This table collects 7 crystals of space group P2_1/c together with their Young's modulus, Poisson's ratio, density and Debye temperature. The values come from calculations with SevenNet-l3i5, run in SevenNet 0.13.0.

| crystal | Young's modulus (GPa) | Poisson's ratio | density (g/cm³) | elastic Debye temperature (K) |
|---|---|---|---|---|
| CdP4 | 44.58 | 0.37 | 3.73 | 254 |
| ZnP4 | 58.04 | 0.35 | 3.37 | 319 |
| LuYAl2O6 | 160.17 | 0.30 | 5.63 | 478 |
| YScAl2O6 | 161.60 | 0.30 | 4.01 | 576 |
| Ba2As2O5 | 49.37 | 0.28 | 4.98 | 246 |
| HfSe2O6 | 44.63 | 0.27 | 4.74 | 249 |
| Ba2Sb2O5 | 52.97 | 0.22 | 5.82 | 239 |

There is a tendency here: a higher density usually goes along with a lower Poisson's ratio. LuYAl2O6 and HfSe2O6 go against this. With 5.63 g/cm³, LuYAl2O6 has the higher density (for HfSe2O6 it is 4.74 g/cm³), but the Poisson's ratio of LuYAl2O6, 0.30, is higher than that of HfSe2O6, 0.27. The highest density belongs to Ba2Sb2O5 (5.82 g/cm³), and the lowest to ZnP4 (3.37 g/cm³).